Below, the band gap, lattice parameter c and density are listed for 11 crystals of space group Ibam. These values were obtained from calculations with PBEsol in GPAW.

| crystal | band gap (eV) | c (Å) | density (g/cm³) |
|---|---|---|---|
| Hf | 0.000 | 6.006 | 13.566 |
| WSiGe | 0.000 | 4.602 | 11.114 |
| Zr | 0.000 | 6.138 | 6.775 |
| Sr2HgBi2 | 0.000 | 7.025 | 7.580 |
| K2MnS2 | 0.717 | 6.174 | 2.499 |
| Rb2MnTe2 | 0.752 | 6.988 | 4.171 |
| K2GeAs2 | 0.806 | 6.549 | 3.309 |
| Na2CdSe2 | 1.273 | 6.370 | 4.084 |
| Na3AlP2 | 1.393 | 6.006 | 1.963 |
| Li3AuS2 | 1.867 | 6.285 | 4.614 |
| Na2MgSe2 | 2.086 | 6.319 | 3.015 |

A tendency can be seen for the band gap to be smaller where the density is higher. This does not hold for Li3AuS2 and K2MnS2. The density of Li3AuS2 is higher (4.614 g/cm³ against 2.499 g/cm³), but its band gap is larger, at 1.867 eV against 0.717 eV. The mean band gap is 1.584 eV among the 3 crystals that contain sodium and 0.518 eV among the others.